### Crystals that contain nickel: density of states near the Fermi level and net spin moment per atom

The density of states near the Fermi level and net spin moment per atom of 9 crystals that contain nickel were calculated with revPBE. The program was VASP. The results are in the table. The atomic positions and cells had already been relaxed with PBE. The mean atomic mass needs no calculation of the crystal. The formula is enough.

```
crystal      structure  DOS within 0.2 eV of the Fermi level (states/eV per atom)  net moment per atom (μB)  mean atomic mass (u)
NiPt            P4/mmm                                                      1.406                      0.56                 126.9
Ni2Pd            P-3m1                                                      1.675                      0.55                  74.6
Fe2NiPtB2         Fmm2                                                      0.691                      0.76                  64.5
Al4CoNi2Pt      I4/mmm                                                      0.474                      0.13                  59.9
FeNi3       Cu3Au type                                                      0.758                      1.20                  58.0
Fe2NiPdB2         Fmm2                                                      0.684                      0.74                  49.7
Fe2NiRuB2         Fmm2                                                      0.792                      0.81                  48.8
Ba2MnNiO6       P4/mmm                                                      0.981                      0.41                  48.4
CoNiB             Fmmm                                                      0.851                      0.24                  42.8
```

The net spin moment per atom ranges from 0.13 μB for Al4CoNi2Pt to 1.20 μB for FeNi3. Is the mean atomic mass related to the net spin moment per atom here? The table shows no clear link. 4 crystals in the table contain iron. Their mean net spin moment per atom is 0.88 μB. The other crystals have a mean net spin moment per atom of 0.38 μB.